# Calculated net spin moment per atom outside the frozen 4f shells, formation energy and volume per atom of crystals of space group Im-3m that contain germanium

The following table gathers calculated values of the net spin moment per atom outside the frozen 4f shells, formation energy and volume per atom for 15 crystals of space group Im-3m that contain germanium. All of them come from PBE calculations carried out in VASP 6.6.1.

```
crystal      net moment per atom, without frozen 4f (μB)  formation energy (eV/atom)  volume per atom (Å³)
Tm4Mn12Ge                                           0.20                       0.155                 16.40
Pr3Fe6Ge2                                           1.05                      −0.134                 17.18
Er3Mn6Ge2                                           1.41                      −0.164                 16.82
Sm3Fe6Ge2                                           1.02                      −0.202                 16.65
Tb3Co6Ge2                                           0.36                      −0.367                 15.61
Tb4Fe7Ge6                                           0.37                      −0.378                 16.47
Tm4Fe7Ge6                                           0.38                      −0.412                 15.88
Tb4Ga6NiGe6                                         0.00                      −0.470                 19.22
Dy4Fe6RhGe6                                         0.44                      −0.478                 16.26
Tb4Ga6FeGe6                                         0.00                      −0.483                 18.90
Tb4CoRu6Ge6                                         0.00                      −0.553                 17.22
Sm4Ni7Ge6                                           0.00                      −0.595                 16.90
Ho3Ni6Ge2                                           0.00                      −0.596                 15.59
Er4Ni7Ge6                                           0.00                      −0.660                 15.88
Tb4Ni6IrGe6                                         0.00                      −0.682                 16.29
```

The formation energy is highest for Tm4Mn12Ge (0.155 eV/atom) and lowest for Tb4Ni6IrGe6 (−0.682 eV/atom). The formation energy and the net spin moment per atom outside the frozen 4f shells broadly go together: where the formation energy is higher, the net spin moment per atom outside the frozen 4f shells is usually larger as well. Compare Tm4Mn12Ge with Dy4Fe6RhGe6. Although Tm4Mn12Ge has the higher formation energy (0.155 eV/atom versus −0.478 eV/atom), its net spin moment per atom outside the frozen 4f shells of 0.20 μB is smaller than that of Dy4Fe6RhGe6, which is 0.44 μB. For Tb3Co6Ge2 and Tm4Fe7Ge6, the formation energy values are −0.367 eV/atom and −0.412 eV/atom, respectively, so Tb3Co6Ge2 has the higher formation energy. Its net spin moment per atom outside the frozen 4f shells of 0.36 μB is nevertheless smaller than the 0.38 μB of Tm4Fe7Ge6, which again goes against the tendency. A useful split is between the 5 crystals that contain nickel and the others. The mean formation energy is −0.601 eV/atom for the former and −0.302 eV/atom for the latter.